For 12 crystals of space group P2_1/m, the mean nearest-neighbour distance and minimum direct gap were calculated with PBEsol using SIESTA 5.4.2, and the results are collected in the table below. The column for the mean atomic mass is derived from the formula of each crystal rather than from the calculations.

```
crystal  mean nearest-neighbour distance (Å)  mean atomic mass (u)  minimum direct gap (eV)
NaHO                                   1.428                    13                     2.97
Si2GeN4                                1.755                    26                     3.78
PbSO3                                  1.778                    57                     3.22
HfTiO4                                 1.881                    48                     3.60
Ge2SnN4                                1.883                    46                     1.21
LuAlO3                                 1.978                    50                     3.52
KIO3                                   2.057                    43                     2.70
LuScO3                                 2.093                    54                     3.94
LuYO3                                  2.217                    62                     4.16
LaLuO3                                 2.238                    72                     4.01
ZrHfS4                                 2.544                    66                     0.77
ZrHfSe4                                2.581                    98                     0.75
```

Among these crystals, the mean nearest-neighbour distance is largest for ZrHfSe4 (2.581 Å) and smallest for NaHO (1.428 Å). As a general tendency, rather than a rule, the crystals with a higher mean atomic mass are also those with a larger mean nearest-neighbour distance. PbSO3 departs from this tendency: its mean atomic mass is higher than that of KIO3 (57 u against 43 u), yet its mean nearest-neighbour distance is smaller (1.778 Å against 2.057 Å).